## Calculated refractive index and band gap for crystals of three elements

This brief covers 12 crystals of three elements. Their refractive index and band gap were calculated with PBEsol, run in Quantum ESPRESSO.

| crystal | long-wavelength refractive index | band gap (eV) |
|---|---|---|
| ZrCoBi (half-Heusler) | 4.5 | 1.007 |
| TiGeO3 (R-3) | 2.5 | 1.118 |
| MgZn2O3 (Imm2) | 2.0 | 1.429 |
| ZnAl2Se4 (spinel) | 2.9 | 1.489 |
| Ca3PF3 (Pm-3m) | 1.9 | 2.180 |
| Si5SnN8 (R-3m) | 2.4 | 2.416 |
| Na3BS3 (C2/c) | 2.0 | 2.471 |
| HfGe2N4 (I-42d) | 2.7 | 2.685 |
| Mg3Al2N4 (C2/c) | 2.2 | 2.776 |
| CsTlF2 (P4/mmm) | 1.8 | 2.923 |
| LiHS (Ama2) | 1.8 | 3.226 |
| Cs2ClF (P4/mbm) | 1.6 | 4.786 |

The band gap and the refractive index broadly run in opposite directions: crystals with a larger band gap generally have a lower refractive index. HfGe2N4 and MgZn2O3 run against this: HfGe2N4 has the larger band gap (2.685 eV against 1.429 eV), yet its refractive index is higher, 2.7 against 2.0. The highest refractive index belongs to ZrCoBi and the lowest refractive index to Cs2ClF.